We used the unnamed code with r2SCAN to calculate the distance to the site's neighbours and substitution energy of 14 point defects in crystals that contain tantalum. The table shows what came out.

| crystal | crystal structure | defect | mean distance to neighbours (Å) | substitution energy (eV) |
|---|---|---|---|---|
| Ta2W2CN3 | P3m1 | Se-doped, cell of 32 atoms | 2.39 | 4.85 |
| TaSn2 | I4/mcm | Al-doped, cell of 24 atoms | 3.37 | 0.04 |
| TaP | I4_1md | Hf-doped, cell of 36 atoms | 2.57 | −0.38 |
| Ba2NaTa3O9 | P-3m1 | S-doped, cell of 30 atoms | 2.39 | 3.70 |
| Ta2Ni | I4/mcm | Zn-doped, cell of 24 atoms | 2.63 | 0.96 |
| Ta2Si | I4/mcm | As-doped, cell of 24 atoms | 2.64 | 0.91 |
| Ta3NbO8 | P4/mmm | Sc-doped, cell of 48 atoms | 2.21 | −4.55 |
| TaNbO5 | P1 | Ti-doped, cell of 42 atoms | 1.92 | 2.00 |
| Zr2Ta5C7 | C2/m | Hf-doped, cell of 28 atoms | 2.30 | −0.99 |
| Ta3CN2 | R32 | Ti-doped, cell of 24 atoms | 2.23 | −0.09 |
| ScTaO4 | C2/c | Ti-doped, cell of 24 atoms | 2.23 | 2.36 |
| TaVC2 | R-3m | Zr-doped, cell of 28 atoms | 2.25 | −0.33 |
| TaSn2Se3S3 | – | I-doped, sheet, cell of 27 atoms | 3.12 | 0.10 |
| CaTa4O11 | P6_322 | V-doped, cell of 32 atoms | 1.92 | 2.77 |

Of all the crystals in the table, Se-doped Ta2W2CN3 has the highest substitution energy (4.85 eV) and Sc-doped Ta3NbO8 the lowest (−4.55 eV). For these crystals, the distance to the site's neighbours does not follow the substitution energy in any obvious way. We consider neutral defects only, with energies taken relative to the pure elements as the source and sink of atoms.